Point defects in crystals that contain silicon: calculated defect formation energy and outward shift of the neighbours

The table below lists the defect formation energy and outward shift of the neighbours of 8 point defects in crystals that contain silicon, calculated with PBEsol in VASP.

```
crystal     crystal structure                                                                        defect  defect formation energy (eV)  mean outward shift of neighbours (Å)
Si5C                    P-6m2                                            Si-on-C antisite, cell of 36 atoms                         -2.07                                  0.32
SiGeSn2                 P-4m2  Sn-on-Ge antisite, +0.5% biaxial strain in the (001) plane, cell of 32 atoms                          0.11                                  0.13
Si5GeN8                   I-4                             Ge-on-Si antisite (site 1 of 2), cell of 28 atoms                          2.44                                  0.09
PdPtIr2Si4                 Pm                                           Pt-on-Pd antisite, cell of 32 atoms                         -0.31                                  0.01
ZrSiS                    Cmme         Zr vacancy, +1.6% biaxial strain in the (110) plane, cell of 23 atoms                          4.76                                  0.00
GeSiC2                   P3m1                                    C vacancy (next to 4 Ge), cell of 31 atoms                          1.86                                 -0.03
Si3PbC4                  Pmm2                                                  Pb vacancy, cell of 31 atoms                          2.47                                 -0.21
Si                        R-3                                    Si vacancy (site 1 of 2), cell of 31 atoms                          2.50                                 -0.40
```

As a rule, though not without exceptions, crystals whose outward shift of the neighbours is larger have a lower defect formation energy. One departure from the trend involves the Zr vacancy in ZrSiS and the Pb vacancy in Si3PbC4: the Zr vacancy in ZrSiS has the larger outward shift of the neighbours of the two (0.00 Å versus -0.21 Å) but the higher defect formation energy (4.76 eV versus 2.47 eV). Among the crystals considered, the Zr vacancy in ZrSiS has the highest defect formation energy (4.76 eV) and the Si-on-C antisite in Si5C the lowest (-2.07 eV). Defect energies are reported for neutral defects, with the pure elements as the reservoirs for the exchanged atoms.